**Survey of band gap, volume per atom and density in crystals of three elements**

Calculations with PBE+SOC in SIESTA gave the band gap, volume per atom and density of the 12 crystals of three elements shown below. Mean atomic masses are taken from the formulas, not from the calculations.

| crystal | structure | mean atomic mass (u) | band gap (eV) | volume per atom (Å³) | density (g/cm³) |
|---|---|---|---|---|---|
| SrTiO3 | Amm2 | 36.7 | 1.96 | 12.279 | 4.963 |
| GaIn3N4 | P3m1 | 58.8 | 0.00 | 15.319 | 6.371 |
| Al2PN | P3m1 | 24.7 | 0.00 | 15.428 | 2.662 |
| LiAgS | P4/nmm | 49.0 | 0.98 | 16.295 | 4.989 |
| Ga2PN | P3m1 | 46.1 | 0.00 | 16.422 | 4.662 |
| K2HgO2 | I4/mmm | 62.2 | 1.99 | 21.131 | 4.885 |
| LiAgTe | P4/nmm | 80.8 | 0.00 | 21.332 | 6.290 |
| In2PN | P3m1 | 68.7 | 0.00 | 21.442 | 5.317 |
| Ga2AsP | P-4m2 | 61.3 | 0.74 | 22.626 | 4.501 |
| In2Ag3Sn2 | C2/m | 113.0 | 0.00 | 22.977 | 8.163 |
| Ag3BrCl2 | P-6m2 | 79.1 | 0.84 | 23.460 | 5.597 |
| Rb3BrCl2 | P-6m2 | 67.9 | 4.18 | 38.812 | 2.904 |

Of all entries, Rb3BrCl2 has the largest volume per atom, at 38.812 Å³. SrTiO3 has the smallest, at 12.279 Å³. Crystals with a larger volume per atom tend to have a higher mean atomic mass as well. The trend does not hold for Rb3BrCl2 against LiAgTe. Although Rb3BrCl2 has a larger volume per atom, 38.812 Å³ compared with 21.332 Å³, its mean atomic mass of 67.9 u is lower than the 80.8 u of LiAgTe. A further exception is Ga2PN, which has a larger volume per atom than GaIn3N4 (16.422 Å³ against 15.319 Å³), yet its mean atomic mass is lower: 46.1 u against 58.8 u. Ga2AsP and In2Ag3Sn2 have nearly the same volume per atom, 22.626 Å³ and 22.977 Å³, but clearly different mean atomic masses, 61.3 u and 113.0 u. Down the group, the volume per atom rises at every step: Al2PN 15.428 Å³, Ga2PN 16.422 Å³, In2PN 21.442 Å³.